Calculated band gap and maximum atomic spin moment for crystals of space group C2/m

Below are the band gap and maximum atomic spin moment of 13 crystals of space group C2/m. They were calculated with VASP, using r2SCAN. These calculations started from structures that had already been relaxed with rev-vdW-DF2.

| crystal | band gap (eV) | max. spin moment of an atom (μB) |
|---|---|---|
| MnPO3 | 3.29 | 4.51 |
| MnBr2 | 2.77 | 4.50 |
| Ni2BrCl3 | 1.75 | 1.57 |
| MnPS3 | 1.73 | 4.36 |
| CoCl2 | 1.43 | 2.61 |
| NiPS3 | 1.34 | 1.33 |
| MnPSe3 | 1.21 | 4.35 |
| CrPS4 | 1.14 | 2.97 |
| MnSbSe3 | 0.00 | 3.27 |
| CrPTe3 | 0.00 | 3.18 |
| CrPS3 | 0.00 | 3.11 |
| MnPTe3 | 0.00 | 3.34 |
| MnBiSe3 | 0.00 | 3.29 |

For MnPO3 3.29 eV, MnPS3 1.73 eV, MnPSe3 1.21 eV, MnPTe3 0.00 eV, in which one element moved down its group, the band gap went down at every step. Comparing maximum atomic spin moment with band gap for these crystals gave no clear tendency in either direction. The 3 crystals that contain chromium had a mean band gap of 0.38 eV, the others one of 1.35 eV.